In this table you will find 6 crystals that contain oxygen. I computed their band gap and effective hole mass with PBE+rVV10L, running VASP. For the structures I relied on a prior relaxation with rVV10, a separate method from the one behind these numbers.

```
crystal          band gap (eV)  hole mass (mₑ)
GeSnO2 (P4mm)             0.86             1.1
MgSnO2 (P4mm)             1.55             1.7
SnPbO2 (Cmc2_1)           1.39             1.6
CdSnO2 (P4mm)             0.71             0.8
PbSeO3 (P2_1/m)           2.75             2.0
WMo3O12 (Pm)              1.42             1.8
```

At one end of the range in effective hole mass stands PbSeO3 with 2.0 mₑ, at the other CdSnO2 with 0.8 mₑ. Where the band gap is larger, the effective hole mass is mostly larger as well. Compare MgSnO2 and WMo3O12. The band gap is 1.55 eV for MgSnO2 and 1.42 eV for WMo3O12, the effective hole mass 1.7 mₑ and 1.8 mₑ. Here the crystal with the larger band gap has the smaller effective hole mass, contrary to the trend.